# Calculated minimum optical phonon frequency and electron–phonon coupling constant of crystals of space group P4/mmm

The table lists the minimum optical phonon frequency and electron–phonon coupling constant of 9 crystals of space group P4/mmm. All values were calculated with PBEsol in the unnamed plane-wave code.

| crystal | min. optical phonon at Γ (cm⁻¹) | electron–phonon coupling λ |
|---|---|---|
| CaCuO2 | 115 | 0.1 |
| TaAl6Cu | 60 | 0.9 |
| In4CuAu | 67 | 0.3 |
| Ti3AlRu2 | 122 | 0.5 |
| TiTaNb2C4 | 180 | 0.6 |
| TiAl5Co | 194 | 0.2 |
| NbAl5Co4 | 99 | 0.1 |
| TiTaW2 | 116 | 0.7 |
| Ta2VMo3 | 67 | 0.3 |

Of all entries, TiAl5Co shows the highest minimum optical phonon frequency, 194 cm⁻¹. At the other end is TaAl6Cu, with 60 cm⁻¹. In this set, the electron–phonon coupling constant does not follow the minimum optical phonon frequency.

CaCuO2 and TiTaW2 nearly match in minimum optical phonon frequency (115 cm⁻¹, 116 cm⁻¹). In electron–phonon coupling constant they are well apart (0.1, 0.7). Split the table by whether the crystals contain titanium. The 4 that do have a mean minimum optical phonon frequency of 153 cm⁻¹. The others have 82 cm⁻¹.